## A table of minimum direct gap and ionisation energy for films that contain aluminium

Below are 9 films that contain aluminium. For each one the table gives the minimum direct gap and ionisation energy, as calculated with PBEsol+D3(BJ) in SIESTA. Structure relaxation was done separately, with PBE, ahead of the calculations reported here.

| crystal | crystal structure | film | minimum direct gap (eV) | ionisation energy (eV) |
|---|---|---|---|---|
| Al2O3(0001) | R-3c | 8.8 Å | 4.841 | 6.66 |
| LiAlO2(11-20) | R-3m | 8.5 Å | 3.574 | 5.94 |
| AlN(10-10) | wurtzite | 10.8 Å | 2.743 | 5.69 |
| AlInHgO4(11-20) | R3m | 5.0 Å | 1.642 | 6.61 |
| AlAs(110) | zinc blende | 12.2 Å | 1.589 | 5.27 |
| AlInCdO4(11-20) | R3m | 6.7 Å | 1.244 | 6.02 |
| Al3Ga2Sb4As(11-20) | R3m | 8.7 Å | 1.160 | 4.73 |
| AlInAs2(11-20) | R3m | 6.3 Å | 0.576 | 5.13 |
| Al3GaAs3P(010) | Cm | 6.0 Å | 0.334 | 5.31 |

The table spans ionisation energy values from 4.73 eV for Al3Ga2Sb4As(11-20) up to 6.66 eV for Al2O3(0001). Crystals with a larger minimum direct gap tend to have a higher ionisation energy as well, though there are exceptions. Counterexample: LiAlO2(11-20), minimum direct gap 3.574 eV, ionisation energy 5.94 eV, against AlInHgO4(11-20), minimum direct gap 1.642 eV, ionisation energy 6.61 eV. The minimum direct gap is larger for LiAlO2(11-20), the ionisation energy lower.